What follows is a table of linear thermal expansion coefficient at 300 K and longitudinal speed of sound for 14 crystals of space group P-4m2, computed with PBEsol in VASP 6.6.1.

```
crystal     linear thermal expansion at 300 K (×10⁻⁶/K)  longitudinal speed of sound (km/s)
ZnCd3Te4                                              6                                3.35
SiGe3                                                 5                                5.60
Cu2ICl                                               13                                3.63
ZnCd2HgSe4                                            4                                3.54
Si5Sn3                                                4                                5.46
GeSnPb2                                               4                                2.86
AlBP2                                                 3                                9.03
Ge3C                                                  6                                5.72
Cd4Te3Se                                              5                                3.31
Zn2SO                                                 6                                5.54
ZnCd2HgS4                                             4                                4.09
ZnCd3S4                                               5                                4.42
ZnCd2HgTe4                                            6                                3.20
Zn2SeO                                                6                                4.82
```

Linear thermal expansion coefficient at 300 K and longitudinal speed of sound show no clear relation here. For GeSnPb2 the longitudinal speed of sound is 2.86 km/s, the lowest in the set, whereas AlBP2 reaches 9.03 km/s, the highest.